The longitudinal speed of sound, shear modulus and elastic constant C13 of crystals that contain titanium from calculation

For 10 crystals that contain titanium, the longitudinal speed of sound, shear modulus and elastic constant C13 were computed at the MACE-MPA-0+D3(BJ) level with MACE 0.3.16. The values are given in the table.

| crystal | structure | longitudinal speed of sound (km/s) | shear modulus (GPa) | C13 (GPa) |
|---|---|---|---|---|
| BaCaTi2O6 | P4mm | 6.31 | 53 | 81.46 |
| Ba2CaTi3O9 | P-3m1 | 7.79 | 107 | 103.71 |
| Ba2TiPbO6 | P4/mmm | 5.81 | 78 | 85.60 |
| BaTiSO2 | P4/mmm | 6.39 | 67 | 49.83 |
| Li2TiTeO6 | R3 | 7.49 | 95 | 90.63 |
| HfTiPb2O6 | P4/mmm | 5.67 | 89 | 108.80 |
| BaSr2ZrTi2O9 | P-3m1 | 7.44 | 99 | 104.54 |
| BaTi2SnO6 | P4/mmm | 7.07 | 85 | 123.07 |
| Ba2SrTi3O9 | P-3m1 | 7.59 | 112 | 98.79 |
| LaTi2AgO6 | P4/mmm | 7.15 | 85 | 145.42 |

Across the table, the shear modulus and the longitudinal speed of sound mostly increased together. Against this tendency, the shear modulus of HfTiPb2O6 (89 GPa) exceeded that of BaTiSO2 (67 GPa), while the longitudinal speed of sound of HfTiPb2O6, at 5.67 km/s, was lower than that of BaTiSO2, at 6.39 km/s. Of the crystals listed, Ba2CaTi3O9 had the highest longitudinal speed of sound (7.79 km/s) and HfTiPb2O6 the lowest (5.67 km/s).